### Calculated Debye temperature, estimated Vickers hardness and maximum zone-centre phonon frequency without LO shift of crystals of space group P-4m2

Listed are 7 crystals of space group P-4m2 with their Debye temperature, estimated Vickers hardness and maximum zone-centre phonon frequency without LO shift, as calculated by MACE-MPA-0 in MACE 0.3.16.

| crystal | elastic Debye temperature (K) | estimated Vickers hardness (GPa) | max. phonon at Γ, no LO shift (cm⁻¹) |
|---|---|---|---|
| InAlSb2 | 211.77 | 3.1 | 280.15 |
| In2AsP | 243.35 | 3.7 | 287.95 |
| Ga2AsP | 355.12 | 6.3 | 328.00 |
| Al2AsP | 437.08 | 6.2 | 385.69 |
| GaBP2 | 483.08 | 7.6 | 492.51 |
| B2AsP | 658.47 | 13.5 | 575.96 |
| Al3BP2N2 | 693.40 | 10.6 | 621.33 |

The crystals are ordered in the same way by the Debye temperature as by the maximum zone-centre phonon frequency without LO shift, with no crossing in the sequence. Among the 3 crystals that contain boron, the maximum zone-centre phonon frequency without LO shift averages 563.27 cm⁻¹, against 320.45 cm⁻¹ among the others.